The table lists the distance to the site's neighbours and change in volume per atom of 13 point defects in crystals that contain antimony, calculated with PBEsol in VASP 6.6.1.

```
crystal     crystal structure                                           defect  mean distance to neighbours (Å)  change in volume (%)
In3SbAs2                 P3m1                       Si-doped, cell of 24 atoms                           2.5708                  -2.3
GaInSbAs                   Pm                                            25% S                           2.5372                  -2.2
Ti3Sb                   Pm-3n                                         12.5% Ga                           2.8168                  -1.0
MgAuSb                  I-4m2  12.5% Sn, −2% biaxial strain in the (001) plane                           2.7487                  -0.6
Al3InSb3As                R3m                                         16.7% Se                           2.6815                  -0.6
Al3SbAsP                 P3m1                                          3.7% Si                           2.4799                  -0.4
Sr4Sb2O                I4/mmm                                            5% Bi                           2.4530                  -0.4
Mo3Sb7                  Im-3m                                         7.14% Sn                           2.9464                   0.2
CsSbO3       cubic perovskite                       Sn-doped, cell of 40 atoms                           2.1397                   0.6
TiCoSb                    R3m    25% Fe, −2% biaxial strain in the (111) plane                           2.5027                   0.7
OsSb2                    Pnnm                       Ta-doped, cell of 24 atoms                           2.7324                   1.9
AlBSb2                  P-4m2                       Si-doped, cell of 32 atoms                           2.6555                   2.8
Ag3Sb                    Pmmn                                         8.33% Pb                           3.1554                   6.2
```

The largest change in volume per atom is found for Ag3Sb with 8.33% Pb and the smallest for Si-doped In3SbAs2, with 6.2 % and -2.3 %. The distance to the site's neighbours and the change in volume per atom vary here without a clear connection.